The minimum direct gap, electron affinity and ionisation energy given here for 9 films with (10-10) faces were obtained by calculation, with PBE as the method and CP2K as the code. The structures used here were relaxed beforehand with PBEsol, a separate method from the one used for the properties.

| crystal | crystal structure | film | minimum direct gap (eV) | electron affinity (eV) | ionisation energy (eV) |
|---|---|---|---|---|---|
| LiBr(10-10) | wurtzite | 3.6 Å | 5.36 | 1.89 | 7.25 |
| ZnTe(10-10) | wurtzite | 14.8 Å | 1.64 | 3.22 | 4.87 |
| ZrSiC2(10-10) | P6_3mc | 14.2 Å | 0.40 | 2.95 | 3.19 |
| MgZnO2(10-10) | R-3m | 5.2 Å | 0.62 | 3.48 | 4.10 |
| LuF3(10-10) | P-3m1 | 13.4 Å | 6.88 | 2.02 | 8.90 |
| ZnS(10-10) | wurtzite | 9.8 Å | 2.36 | 3.59 | 5.95 |
| AlF3(10-10) | R-3c | 5.7 Å | 5.97 | 3.98 | 9.95 |
| Pb2SeS(10-10) | R-3m | 3.7 Å | 0.93 | 3.71 | 4.30 |
| ScAlN2(10-10) | R-3m | 4.4 Å | 0.15 | 3.32 | 3.47 |

The two properties tend to move together: where the ionisation energy is higher, the minimum direct gap is usually larger too. One exception is AlF3(10-10) compared with LuF3(10-10). Although the ionisation energy of AlF3(10-10) is higher, at 9.95 eV against 8.90 eV, its minimum direct gap of 5.97 eV is smaller than the 6.88 eV of LuF3(10-10).